Below are 7 films with (101) faces. For each one, VASP calculations at the PBE level give the ionisation energy, band gap and electron affinity shown. You start from structures that were already relaxed with PBEsol.

| crystal | crystal structure | film | ionisation energy (eV) | band gap (eV) | electron affinity (eV) |
|---|---|---|---|---|---|
| BaSrCl4(101) | P4/mmm | 4.1 Å | 7.0 | 4.959 | 2.04 |
| HfO2(101) | P4_2/nmc | 8.8 Å | 6.8 | 4.242 | 2.51 |
| ZrO2(101) | P4_2/nmc | 11.8 Å | 6.8 | 3.670 | 3.09 |
| BaZn2As2(101) | – | 12 Å, As at the surface | 4.4 | 0.400 | 3.99 |
| Si2Sn(101) | I4_1/amd | 12.0 Å, H-capped | 4.4 | 0.554 | 3.80 |
| GeO2(101) | rutile | 4.8 Å | 8.9 | 3.490 | 5.45 |
| Bi2TeO2(101) | I4/mmm | 3.8 Å | 4.6 | 0.991 | 3.58 |

As the band gap rises, the electron affinity tends to fall. GeO2(101) and Si2Sn(101) go against the tendency. The band gap of GeO2(101) is larger (3.490 eV, compared with 0.554 eV), and still its electron affinity is larger: 5.45 eV compared with 3.80 eV. The band gap ranges from 0.400 eV for BaZn2As2(101) up to 4.959 eV for BaSrCl4(101).